# Calculated density of states near the Fermi level, volume per atom and Fermi velocity for crystals that contain ruthenium

For 13 crystals that contain ruthenium I computed the density of states near the Fermi level, volume per atom and Fermi velocity using optB86b-vdW as implemented in VASP 6.6.1. The values are collected below.

| crystal | DOS within 0.2 eV of the Fermi level (states/eV per atom) | volume per atom (Å³) | mean Fermi velocity (×10⁵ m/s) |
|---|---|---|---|
| CuPtIrRu (P3m1) | 1.029 | 13.98 | 4.017 |
| AgRu (R-3m) | 1.344 | 15.15 | 3.625 |
| Al2Ru (antifluorite) | 0.410 | 16.63 | 7.699 |
| Ta2CoRu (P4/mmm) | 1.167 | 14.92 | 2.774 |
| CoRu2 (Fmmm) | 1.628 | 13.12 | 3.345 |
| CuAgIrRu (P3m1) | 0.778 | 14.30 | 4.627 |
| RuMo (R-3m) | 1.033 | 14.60 | 5.647 |
| NbRu (CsCl type) | 1.612 | 15.82 | 3.287 |
| TiRu (CsCl type) | 0.262 | 14.34 | 7.174 |
| RhRu3 (Cu3Au type) | 0.981 | 13.62 | 6.151 |
| Nb2CoRu (P4/mmm) | 1.115 | 15.09 | 2.779 |
| NiRu (R-3m) | 1.321 | 12.27 | 3.712 |
| TaRu (CsCl type) | 1.528 | 15.72 | 3.408 |

As far as I can tell, the volume per atom and the Fermi velocity vary independently in this table. In this set the volume per atom is smallest for NiRu (12.27 Å³) and largest for Al2Ru (16.63 Å³). CuAgIrRu and TiRu have nearly the same volume per atom (14.30 Å³ and 14.34 Å³), but clearly different values of Fermi velocity: 4.627 ×10⁵ m/s and 7.174 ×10⁵ m/s.